Effective hole mass, volume per atom and effective electron mass of crystals of space group Pmm2 that contain phosphorus

Below are the effective hole mass, volume per atom and effective electron mass of 8 crystals of space group Pmm2 that contain phosphorus. Each value comes from a PBEsol calculation carried out in GPAW.

| crystal | hole mass (mₑ) | volume per atom (Å³) | electron mass (mₑ) |
|---|---|---|---|
| Al2In4As3P3 | 0.136 | 24.8 | 0.07 |
| AlInAsP | 0.185 | 24.0 | 0.10 |
| Al3InAs2P2 | 0.246 | 22.8 | 0.29 |
| Al5InAs4P2 | 0.247 | 22.9 | 0.30 |
| B4SbAsP2 | 0.264 | 13.5 | 0.30 |
| Al4Sb3P | 0.332 | 26.7 | 0.21 |
| Al4SbAsP2 | 0.365 | 23.0 | 0.27 |
| ZnHgPI | 0.372 | 28.1 | 0.15 |

The volume per atom ranges from 13.5 Å³ for B4SbAsP2 up to 28.1 Å³ for ZnHgPI. On the whole, the effective electron mass is smaller where the volume per atom is larger, although the rule is not strict. Al4Sb3P and AlInAsP provide a counterexample. The volume per atom of Al4Sb3P is larger (26.7 Å³ against 24.0 Å³), but the effective electron mass of Al4Sb3P is larger (0.21 mₑ against 0.10 mₑ).